## Crystals of space group F-43m that contain fluorine: volumes per atom

What follows is a table of volumes per atom for 11 crystals of space group F-43m that contain fluorine, computed with PBE+U in VASP 6.6.1. Unlike the other columns, the mean atomic mass follows from the formula alone.

| crystal | mean atomic mass (u) | volume per atom (Å³) |
|---|---|---|
| Tl4NiF7 | 84 | 23.5 |
| NiAg4F7 | 52 | 18.3 |
| FeAg4F7 | 52 | 18.9 |
| CrAg4F7 | 51 | 18.8 |
| NiCu4F7 | 37 | 15.0 |
| FeCu4F7 | 37 | 15.2 |
| MnCu4F7 | 37 | 15.8 |
| Na4CrF7 | 23 | 17.3 |
| Li4FeF7 | 18 | 12.3 |
| Li4CrF7 | 18 | 12.2 |
| Li4VF7 | 18 | 12.4 |

There is a tendency for volume per atom and mean atomic mass to rise together: where the volume per atom is larger, the mean atomic mass is usually higher too. An exception shows up with Na4CrF7, whose volume per atom of 17.3 Å³ is larger than that of NiCu4F7 (15.0 Å³). Its mean atomic mass, 23 u, is nonetheless lower than the 37 u of NiCu4F7.